**Formation energies across crystals of space group Cm**

The table below lists the formation energies of 11 crystals of space group Cm, calculated with rVV10 in VASP. Keep in mind that the mean atomic mass comes straight from the formula, not from the calculations.

<table>
<tr><th>crystal</th><th>formation energy (eV/atom)</th><th>mean atomic mass (u)</th></tr>
<tr><td>ZrHf3Se12</td><td>−0.97</td><td>98</td></tr>
<tr><td>Al2B4SbN5</td><td>−0.71</td><td>24</td></tr>
<tr><td>TiSn2TeSeS4</td><td>−0.60</td><td>69</td></tr>
<tr><td>Mo2Te2SeS</td><td>−0.45</td><td>93</td></tr>
<tr><td>PdWSe2S2</td><td>−0.33</td><td>85</td></tr>
<tr><td>Al2Ga4As3I3</td><td>−0.29</td><td>78</td></tr>
<tr><td>Ga4Te5Se</td><td>−0.16</td><td>100</td></tr>
<tr><td>Ge2Pb2Te3Se3</td><td>−0.15</td><td>118</td></tr>
<tr><td>Sn2Te2SeS</td><td>−0.14</td><td>101</td></tr>
<tr><td>W2Te3Se</td><td>−0.07</td><td>138</td></tr>
<tr><td>Ge3Sn5Te4</td><td>0.02</td><td>110</td></tr>
</table>

The mean atomic mass mostly rises along with the formation energy. Al2Ga4As3I3 does not fit this tendency. Its formation energy is higher than that of ZrHf3Se12 (−0.29 eV/atom against −0.97 eV/atom), yet its mean atomic mass is lower (78 u against 98 u). Averaged over the 7 crystals that contain tellurium, the formation energy is −0.22 eV/atom. For the rest it is −0.57 eV/atom.

Whether all of these crystals can be made is not something these calculations show. A few of them exist only on paper.